We calculated the minimum direct gaps of 12 crystals that contain magnesium. The method was G0W0@LDA, and the program was ABINIT 10.8.3. Before these calculations, all structures had been relaxed with PBEsol. The mean atomic mass comes from the formula alone, not from the calculations.

```json
[
  {"crystal": "MgF2 (fluorite)", "minimum direct gap (eV)": 11.549, "mean atomic mass (u)": 21},
  {"crystal": "MgZnO2 (P-6m2)", "minimum direct gap (eV)": 4.123, "mean atomic mass (u)": 30},
  {"crystal": "MgAl2C2 (P-3m1)", "minimum direct gap (eV)": 3.834, "mean atomic mass (u)": 20},
  {"crystal": "MgCd2S3 (P3m1)", "minimum direct gap (eV)": 2.727, "mean atomic mass (u)": 58},
  {"crystal": "MgTe (P6_422)", "minimum direct gap (eV)": 2.682, "mean atomic mass (u)": 76},
  {"crystal": "Mg2Si (antifluorite)", "minimum direct gap (eV)": 2.300, "mean atomic mass (u)": 26},
  {"crystal": "KMgSb (P4/nmm)", "minimum direct gap (eV)": 2.067, "mean atomic mass (u)": 62},
  {"crystal": "NaMgSb (P4/nmm)", "minimum direct gap (eV)": 1.767, "mean atomic mass (u)": 56},
  {"crystal": "Na2Mg2CS (P4mm)", "minimum direct gap (eV)": 1.491, "mean atomic mass (u)": 23},
  {"crystal": "SrMg2Bi2 (P-3m1)", "minimum direct gap (eV)": 1.075, "mean atomic mass (u)": 111},
  {"crystal": "CaMg2Bi2 (P-3m1)", "minimum direct gap (eV)": 1.055, "mean atomic mass (u)": 101},
  {"crystal": "KMgBi (P4/nmm)", "minimum direct gap (eV)": 0.753, "mean atomic mass (u)": 91}
]
```

The minimum direct gap ranges from 0.753 eV for KMgBi to 11.549 eV for MgF2. Crystals with a higher mean atomic mass mostly have a smaller minimum direct gap. There are exceptions. Among the departures from this tendency is MgCd2S3. Its mean atomic mass of 58 u exceeds the 23 u of Na2Mg2CS, whereas its minimum direct gap (2.727 eV) is larger than the 1.491 eV found for Na2Mg2CS. A further case does not fit either. For MgTe the mean atomic mass is 76 u, and for NaMgSb it is 56 u. The mean atomic mass of MgTe is therefore higher. Its minimum direct gap, however, is larger: 2.682 eV for MgTe and 1.767 eV for NaMgSb. The mean minimum direct gap is 0.961 eV for the 3 crystals that contain bismuth, and 3.616 eV for the rest.